In this section I turn to 12 crystals of space group C2/m. Their volume per atom, Young's modulus and minimum optical phonon frequency, as listed below, come from calculations with MACE-MPA-0 that I carried out in MACE 0.3.16.

<table>
<tr><th>crystal</th><th>volume per atom (Å³)</th><th>Young's modulus (GPa)</th><th>min. optical phonon at Γ (cm⁻¹)</th></tr>
<tr><td>CrWB8</td><td>8.08</td><td>530</td><td>150.8</td></tr>
<tr><td>WMo2N3</td><td>9.93</td><td>560</td><td>112.2</td></tr>
<tr><td>TiSiSn2O8</td><td>10.87</td><td>278</td><td>82.9</td></tr>
<tr><td>ZrV3O8</td><td>11.06</td><td>240</td><td>-151.5</td></tr>
<tr><td>Mg2SiSn2O8</td><td>11.77</td><td>118</td><td>-163.6</td></tr>
<tr><td>CaZrCo4Si4</td><td>14.20</td><td>206</td><td>110.8</td></tr>
<tr><td>CoPd5</td><td>14.88</td><td>149</td><td>73.5</td></tr>
<tr><td>Nb2W5</td><td>16.60</td><td>321</td><td>136.6</td></tr>
<tr><td>Nb3W4</td><td>16.88</td><td>262</td><td>137.1</td></tr>
<tr><td>CuAu7</td><td>17.45</td><td>62</td><td>42.5</td></tr>
<tr><td>Lu4TiSe4O4</td><td>18.29</td><td>113</td><td>59.2</td></tr>
<tr><td>LiAg3Cl4</td><td>21.14</td><td>17</td><td>16.6</td></tr>
</table>

On the whole, crystals with a higher Young's modulus have a smaller volume per atom, although there are exceptions. Consider Nb3W4 and Mg2SiSn2O8. The Young's modulus is 262 GPa for Nb3W4 and 118 GPa for Mg2SiSn2O8, so Nb3W4 has the higher Young's modulus. Its volume per atom, however, is larger: 16.88 Å³, as against 11.77 Å³. Nb2W5 and ZrV3O8 also run against the tendency: the Young's modulus is 321 GPa for Nb2W5 and 240 GPa for ZrV3O8, yet the volume per atom is 16.60 Å³ for Nb2W5 and 11.06 Å³ for ZrV3O8, so the volume per atom of Nb2W5 is larger. No crystal in the table exceeds LiAg3Cl4 in volume per atom (21.14 Å³), and none falls below CrWB8 (8.08 Å³). Following common practice, I write imaginary phonon frequencies with a minus sign. Whenever the table contains such a value, the structure cannot be stable in this arrangement.